### Crystals that contain nickel: calculated net spin moment per atom and mean nearest-neighbour distance

Calculations with PBE in the unnamed code supplied the net spin moment per atom and mean nearest-neighbour distance shown here for 9 crystals that contain nickel. Unlike the other columns, the mean atomic mass comes directly from the formula, not from calculation.

\begin{tabular}{lrrrr}
\hline
crystal & structure & mean atomic mass (u) & net moment per atom (μB) & mean nearest-neighbour distance (Å) \\
\hline
Co4NiCu3 & P2 & 60.6 & 0.90 & 2.46 \\
MnFeCo2Ni2Pt2 & P4mm & 92.0 & 1.39 & 2.52 \\
Fe6Co5Ni & Pmmm & 57.4 & 2.18 & 2.46 \\
Ba2YNi4O8 & Cmmm & 48.4 & 0.12 & 2.04 \\
ZrNiF6 & Fm-3m & 33.0 & 0.25 & 2.02 \\
NiAgRu & Fmm2 & 89.2 & 0.46 & 2.54 \\
FeCoNi4B6 & Cm & 34.5 & 0.05 & 1.95 \\
Fe4NiPtB6 & C2/m & 45.2 & 0.24 & 1.98 \\
Fe6Co4NiPt & C2/m & 68.7 & 2.10 & 2.47 \\
\hline
\end{tabular}

Among all entries, Fe6Co5Ni shows the largest net spin moment per atom (2.18 μB) and FeCoNi4B6 the smallest (0.05 μB). Across the table, mean nearest-neighbour distance mostly increases along with net spin moment per atom, so a larger net spin moment per atom tends to mean a larger mean nearest-neighbour distance.

Fe6Co5Ni and NiAgRu run against this tendency: Fe6Co5Ni has the larger net spin moment per atom of the two (2.18 μB against 0.46 μB), yet its mean nearest-neighbour distance is smaller (2.46 Å against 2.54 Å). Mean net spin moment per atom: 1.32 μB for the 5 crystals that contain cobalt, 0.27 μB for the others.